This screening covered 14 crystals of space group R3. Their formation energy, volume per atom and density were computed with SevenNet-0 in SevenNet and are collected in the table. The mean atomic mass is not a calculated result. It follows directly from the chemical formula.

```
crystal     mean atomic mass (u)  formation energy (eV/atom)  volume per atom (Å³)  density (g/cm³)
SiGe4Sn3                    84.3                       0.146                 25.49            5.494
Pd4SeS7                     60.8                      −0.209                 17.61            5.729
TiNi8Si6Ge                  47.4                      −0.496                 11.84            6.647
ZnCuPb2O6                   63.9                      −0.878                 12.60            8.424
Mg2Zn3CdO6                  37.8                      −1.788                 13.03            4.813
AlGaIn2O6                   42.2                      −1.983                 11.24            6.241
AlGa2InO6                   37.7                      −2.055                 10.41            6.016
Ti2AlRuO6                   32.0                      −2.468                 10.04            5.288
Mg2TiSnO6                   31.1                      −2.536                 11.14            4.640
ScAl2BiO6                   40.4                      −2.663                 10.65            6.298
SrYTiB2O7                   29.8                      −2.858                 17.41            2.846
TiAl3O6                     22.5                      −2.946                  9.29            4.020
ScTiAl2O6                   24.3                      −3.064                  9.98            4.040
LaY2ScO6                    45.8                      −3.499                 14.86            5.114
```

TiAl3O6 and SiGe4Sn3 mark the lower and upper limits of the volume per atom, with 9.29 Å³ and 25.49 Å³ respectively. Where the mean atomic mass is higher, the volume per atom is usually larger too. AlGaIn2O6 goes against the trend when set beside SrYTiB2O7. Its mean atomic mass is higher, 42.2 u against 29.8 u, while its volume per atom is smaller, 11.24 Å³ against 17.41 Å³.